# Table of band gap and effective hole mass for crystals that contain magnesium

The table below lists the band gap and effective hole mass of 8 crystals that contain magnesium, which we calculate with SOGGA in VASP.

| crystal | band gap (eV) | hole mass (mₑ) |
|---|---|---|
| Mg3BeSe4 (P-43m) | 2.6 | 0.51 |
| Mg2AlCuSe4 (I-42m) | 1.4 | 0.58 |
| Mg2GaAgSe4 (I-42m) | 1.4 | 0.40 |
| MgCdO2 (P4/nmm) | 0.7 | 0.71 |
| Mg2Zn3TeSe4 (R3m) | 0.5 | 0.39 |
| MgBe3Se4 (P-43m) | 2.5 | 0.42 |
| MgZn2SeS2 (I-4m2) | 2.0 | 0.41 |
| CaMgGaAgSe4 (I-4) | 1.4 | 1.93 |

CaMgGaAgSe4 shows the largest effective hole mass in the table, at 1.93 mₑ, while Mg2Zn3TeSe4 has the smallest, at 0.39 mₑ. In this table, band gap and effective hole mass show no clear relation.